Computed values of outward shift of the neighbours and maximum shift of a host atom for point defects in crystals that contain nitrogen

I used tblite with GFN1-xTB to calculate the outward shift of the neighbours and maximum shift of a host atom of 12 point defects in crystals that contain nitrogen. The table collects the results.

| crystal | crystal structure | defect | mean outward shift of neighbours (Å) | max. shift of a host atom (Å) |
|---|---|---|---|---|
| B3PN2 | Cm | B-on-P antisite (site 2 of 2), cell of 36 atoms | −0.179 | 0.217 |
| HfTi3CN3 | R3m | N vacancy (site 3 of 3), cell of 31 atoms | −0.046 | 0.069 |
| Ti5CN4 | R-3m | N vacancy (site 1 of 2), cell of 39 atoms | −0.038 | 0.060 |
| Ti4CN3 | Pmmm | C-on-N antisite (site 1 of 2), cell of 32 atoms | −0.003 | 0.037 |
| Ti2VCN2 | P3m1 | N vacancy (next to 6 Ti), cell of 23 atoms | 0.004 | 0.023 |
| V4C3N | Pm-3m | V vacancy (next to 4 C and 2 N), cell of 31 atoms | 0.038 | 0.080 |
| Ti2CN | C2/m | Ti vacancy (next to 4 C and 2 N), cell of 31 atoms | 0.082 | 0.121 |
| V3CN2 | P-3m1 | V vacancy (next to 6 N), cell of 23 atoms | 0.096 | 0.108 |
| B8PN7 | Cm | B vacancy (site 3 of 8), cell of 47 atoms | 0.170 | 0.204 |
| B2PN | P-4m2 | P-on-N antisite, cell of 32 atoms | 0.263 | 0.267 |
| B6PN5 | R3 | P-on-B antisite (site 1 of 4), cell of 48 atoms | 0.313 | 0.354 |
| Ga4As3N | P-43m | As-on-Ga antisite, cell of 32 atoms | 0.518 | 0.518 |

The outward shift of the neighbours ranges from −0.179 Å for the B-on-P antisite in B3PN2 to 0.518 Å for the As-on-Ga antisite in Ga4As3N. Where the maximum shift of a host atom is larger, the outward shift of the neighbours tends to be larger too. One deviation concerns the B-on-P antisite in B3PN2 and the N vacancy in Ti2VCN2: with 0.217 Å against 0.023 Å, the B-on-P antisite in B3PN2 has the larger maximum shift of a host atom, yet its outward shift of the neighbours, −0.179 Å, is smaller than the 0.004 Å of the N vacancy in Ti2VCN2.